### Crystals of three elements, calculated volume per atom, band gap and longitudinal speed of sound

We calculated the volume per atom, band gap and longitudinal speed of sound of 9 crystals of three elements with PW91, using GPAW. The results are collected in the table.

| crystal | structure | volume per atom (Å³) | band gap (eV) | longitudinal speed of sound (km/s) |
|---|---|---|---|---|
| Na4HF3 | Pm-3m | 13.0 | 5.25 | 5.68 |
| Na4H3F | Pm-3m | 13.6 | 3.87 | 5.74 |
| Na2HF | P4/mmm | 13.3 | 3.62 | 5.70 |
| CaSnO3 | cubic perovskite | 13.3 | 1.53 | 7.16 |
| MgZnO2 | P4/mmm | 9.8 | 1.53 | 7.42 |
| GaAl3As4 | P-43m | 23.6 | 1.02 | 5.52 |
| Al4SbAs3 | P-43m | 25.0 | 0.76 | 5.44 |
| BaSnO3 | cubic perovskite | 14.5 | 0.52 | 6.10 |
| ScInN2 | P4/mmm | 12.2 | 0.44 | 7.23 |

In most cases, the crystals with the larger volume per atom showed the lower longitudinal speed of sound. An exception to this was found in BaSnO3 compared with Na4HF3: 14.5 Å³ against 13.0 Å³ for the volume per atom, which is larger for BaSnO3, but 6.10 km/s against 5.68 km/s for the longitudinal speed of sound, which is higher for BaSnO3.

For the 3 crystals that contain oxygen, the mean longitudinal speed of sound came to 6.89 km/s, compared with 5.88 km/s for the others. The longitudinal speed of sound was highest for MgZnO2 (7.42 km/s) and lowest for Al4SbAs3 (5.44 km/s). PW91 usually gives band gaps smaller than those measured.